**Crystals of space group P4/mmm: effective electron mass and band gap**

Each row gives one of 11 crystals of space group P4/mmm, with the effective electron mass and band gap calculated with mBJ in VASP. The geometries used here had been relaxed with PBEsol.

\begin{tabular}{lrr}
\hline
crystal & electron mass (mₑ) & band gap (eV) \\
\hline
Sc2BiIO4 & 1.024 & 2.955 \\
Ca2TiSnO6 & 0.882 & 2.947 \\
SrCaHf2O6 & 0.618 & 5.145 \\
SrCaZr2O6 & 0.605 & 4.343 \\
Lu2ScAlO6 & 0.598 & 4.443 \\
InHF2 & 0.468 & 4.859 \\
KSn2BiO6 & 0.399 & 3.024 \\
ScAlN2 & 0.367 & 1.666 \\
Ba3HfSn2O9 & 0.331 & 3.123 \\
ZrSnPb2O6 & 0.328 & 3.505 \\
SrCaSn2O6 & 0.265 & 3.069 \\
\hline
\end{tabular}

At 5.145 eV, the band gap of SrCaHf2O6 is the largest in the table. That of ScAlN2, at 1.666 eV, is the smallest. No clear link between the band gap and the effective electron mass appears in these data.